The mean nearest-neighbour distance and density in this table belong to 10 crystals of two elements and result from calculations with EAM in LAMMPS 22 Jul 2025. You do not need a calculation for the mean atomic mass, since the formula already gives it.

```
crystal  structure  mean nearest-neighbour distance (Å)  mean atomic mass (u)  density (g/cm³)
AlPt4         I4/m                                2.767                161.46             17.9
TiW3          Cmmm                                2.732                149.85             15.3
AgAu          Pmmn                                2.840                152.42             15.0
CoNi8       I4/mmm                                2.489                 58.72              8.9
Fe3Ni       P4/mmm                                2.474                 56.56              8.1
TaMo3         Pmma                                2.750                117.20             12.1
AlCu3        P-6m2                                2.583                 54.41              6.9
Fe3Ni         C2/m                                2.526                 56.56              8.1
Ag3Au        P-3m1                                2.871                130.15             12.7
CoCu            C2                                2.511                 61.24              8.9
```

- The density is highest for AlPt4, at 17.9 g/cm³, and lowest for AlCu3, at 6.9 g/cm³.
- In general, a higher mean atomic mass goes with a higher density in this table.
- The tendency breaks for AgAu and TiW3. With 152.42 u against 149.85 u, the mean atomic mass of AgAu is higher, yet its density (15.0 g/cm³) is lower than that of TiW3 (15.3 g/cm³).
- Density equals the mean atomic mass divided by the volume per atom. With the mass in u and the volume in Å³, multiply by 1.6605 to get g/cm³.
- If you average the density over the 3 crystals that contain nickel, you get 8.4 g/cm³. For the remaining crystals you get 12.7 g/cm³.